Calculated density, band gap, formation energy and mean nearest-neighbour distance for crystals of four elements

The table holds the density, band gap, formation energy and mean nearest-neighbour distance of 13 crystals of four elements. All values are my own calculations with rev-vdW-DF2, run in VASP.

| crystal | density (g/cm³) | band gap (eV) | formation energy (eV/atom) | mean nearest-neighbour distance (Å) |
|---|---|---|---|---|
| WMoTe2Se2 (Cm) | 8.32 | 0.76 | −0.3778 | 2.6053 |
| Ge2Sb4Te7Se (Cm) | 6.24 | 0.26 | −0.1219 | 2.9477 |
| ScGeBi3Te7 (P3m1) | 6.99 | 0.68 | −0.4006 | 3.0128 |
| Zr2W2TeSe7 (P3m1) | 7.30 | 0.00 | −0.7618 | 2.6430 |
| Ge2BiAsSe5 (P3m1) | 6.13 | 0.00 | −0.2208 | 2.7148 |
| Cd4TeSe2S (P4mm) | 6.63 | 0.00 | −0.4337 | 2.7530 |
| CaCdSnO3 (P4mm) | 5.41 | 0.16 | −1.6919 | 2.2438 |
| W3MoTe6S2 (Pm) | 8.41 | 0.00 | −0.3094 | 2.6008 |
| NbW2MoSe8 (Pmm2) | 7.89 | 0.00 | −0.6597 | 2.5504 |
| Mg2CdSnS4 (Pmm2) | 3.42 | 0.30 | −0.7331 | 2.5377 |
| Al3InB2N6 (Cm) | 3.55 | 1.00 | −0.7896 | 1.6687 |
| NbVSe2S2 (P3m1) | 5.23 | 0.00 | −0.9356 | 2.4602 |
| AlFeBi2O6 (Pmm2) | 7.75 | 0.53 | −1.8148 | 1.9467 |

In this set the band gap does not follow the mean nearest-neighbour distance in any clear way. I get a mean band gap of 0.07 eV for the 4 crystals that contain sulfur and 0.38 eV for the remaining ones. WMoTe2Se2 and Zr2W2TeSe7 have nearly the same mean nearest-neighbour distance (2.6053 Å and 2.6430 Å), but clearly different values of band gap: 0.76 eV and 0.00 eV.